The minimum direct gap, mean nearest-neighbour distance and density shown below were computed for 16 crystals that contain nitrogen using PBE in SIESTA. The column for mean atomic mass is derived from the chemical formula rather than from the calculations.

```
crystal          structure  minimum direct gap (eV)  mean nearest-neighbour distance (Å)  mean atomic mass (u)  density (g/cm³)
Y2ScAlN4              P2/m                     0.28                                 2.27                 38.22            5.088
ScGaInN3              I4mm                     0.75                                 2.15                 45.25            6.383
ScAl2InN4               Pm                     2.24                                 1.96                 33.72            4.358
ScIn2N3              P-3m1                     0.91                                 2.32                 52.77            6.903
Al2BAsN4                Pm                     2.31                                 1.77                 24.47            4.115
Mg3ZnSi2Ge2N8           P1                     3.10                                 1.87                 28.24            4.066
YScAl2N4              P2/m                     0.73                                 2.16                 30.48            4.657
Mg3Si2Ge2SnN8           P1                     1.78                                 1.90                 31.57            4.228
Zr2SnN4               Imma                     1.29                                 2.14                 51.03            6.058
Mg4Zr2SiSnN8            P1                     2.58                                 1.99                 33.66            4.093
ScB3N4                P3m1                     1.92                                 1.63                 16.68            3.577
Li5GaTeN2           P4/mmm                     0.72                                 2.13                 28.89            2.938
NaNO3                 R-3c                     3.09                                 1.51                 17.00            2.151
ScN            zinc blende                     2.42                                 2.12                 29.48            3.344
YGaN2             I4_1/amd                     1.67                                 2.08                 46.66            6.062
Sc2AlIn2N5              Cm                     1.91                                 2.20                 41.66            5.927
```

- At one end of the range stands ScIn2N3, with a mean nearest-neighbour distance of 2.32 Å, and at the other NaNO3, with 1.51 Å.
- A higher mean atomic mass generally goes along with a larger mean nearest-neighbour distance in this set.
- An example of an exception is provided by YGaN2 and YScAl2N4. The mean atomic mass is higher for YGaN2 (46.66 u) than for YScAl2N4 (30.48 u), but the mean nearest-neighbour distance is smaller for YGaN2, at 2.08 Å against 2.16 Å.